The table lists the band gaps of 10 crystals that contain sulfur, calculated with BLYP in Quantum ESPRESSO. Prior to these calculations, the structures were relaxed with PBEsol. The mean atomic mass column was determined from the composition alone and did not depend on the calculations.

| crystal | structure | band gap (eV) | mean atomic mass (u) |
|---|---|---|---|
| MnWSeS | P3m1 | 0.00 | 87.45 |
| TiS | NiAs type | 0.00 | 39.96 |
| TiS | wurtzite | 0.00 | 39.96 |
| Mn2SeS | R-3m | 0.30 | 55.23 |
| Pb2TeS | R3m | 0.72 | 143.51 |
| Cd2SeS | P-4m2 | 0.76 | 83.96 |
| Rb2PtS2 | Immm | 1.29 | 86.03 |
| Ag5PS4Cl2 | Amm2 | 1.48 | 64.12 |
| NbCu3S4 | P-43m | 1.70 | 51.47 |
| ZnSO4 | F-43m | 4.50 | 26.91 |

In this set of crystals, the mean atomic mass varied without any apparent dependence on the band gap.

Calculations with BLYP generally underestimate band gaps relative to measurement.